### Crystals that contain scandium: maximum zone-centre phonon frequency without LO shift and mean nearest-neighbour distance

What follows is a table of 11 crystals that contain scandium. The maximum zone-centre phonon frequency without LO shift and mean nearest-neighbour distance in it were calculated at the SevenNet-l3i5 level with SevenNet.

```
crystal     structure  max. phonon at Γ, no LO shift (cm⁻¹)  mean nearest-neighbour distance (Å)
Li2ScTa          Pmm2                                   395                               2.8082
La2ScRuO6      P4/mmm                                   758                               2.1672
LaMgScO4         I4mm                                   791                               1.9935
LaScO3            R32                                   559                               2.2017
Rb6ScAlO6          Cm                                   668                               2.2824
Sc3AlO6            Pm                                   718                               2.0023
ScVNi2         P4/mmm                                   273                               2.5726
ScH2         fluorite                                  1387                               2.0690
ScAl2Ga2N5        R3m                                   758                               1.9502
ScNbC2           R-3m                                   651                               2.2615
Sc4TeSeO4        Cmmm                                   589                               2.3335
```

If you sort by mean nearest-neighbour distance, Li2ScTa comes out on top with 2.8082 Å and ScAl2Ga2N5 at the bottom with 1.9502 Å. On the whole, mean nearest-neighbour distance and maximum zone-centre phonon frequency without LO shift move in opposite directions here. Where the mean nearest-neighbour distance is larger, the maximum zone-centre phonon frequency without LO shift is usually lower. Compare ScH2 with ScAl2Ga2N5. Although ScH2 has the larger mean nearest-neighbour distance, 2.0690 Å against 1.9502 Å, its maximum zone-centre phonon frequency without LO shift of 1387 cm⁻¹ is higher than that of ScAl2Ga2N5, 758 cm⁻¹.